All values in the table come from PBE+D4 calculations in ABINIT, and they cover the volume per atom and density of 13 elemental crystals.

| crystal | structure | volume per atom (Å³) | density (g/cm³) |
|---|---|---|---|
| Sb | P2_1/m | 28.97 | 6.98 |
| Sn | I4/mmm | 26.56 | 7.42 |
| As | Cmce | 20.93 | 5.94 |
| As | R-3m | 20.89 | 5.96 |
| Ge | Imma | 18.70 | 6.45 |
| Ta | hcp | 18.48 | 16.26 |
| Ge | hcp | 18.35 | 6.57 |
| Ga | C2/c | 17.99 | 6.44 |
| Ga | P2_1/m | 17.85 | 6.49 |
| Al | hcp | 15.92 | 2.81 |
| Pt | hcp | 15.37 | 21.08 |
| Ir | hcp | 14.19 | 22.49 |
| B | P4/mmm | 8.85 | 2.03 |

Between the volume per atom and the density there is no clear connection in these results. Density is the mean atomic mass divided by the volume per atom. With the mass in u and the volume in Å³, multiplying by 1.6605 gives g/cm³.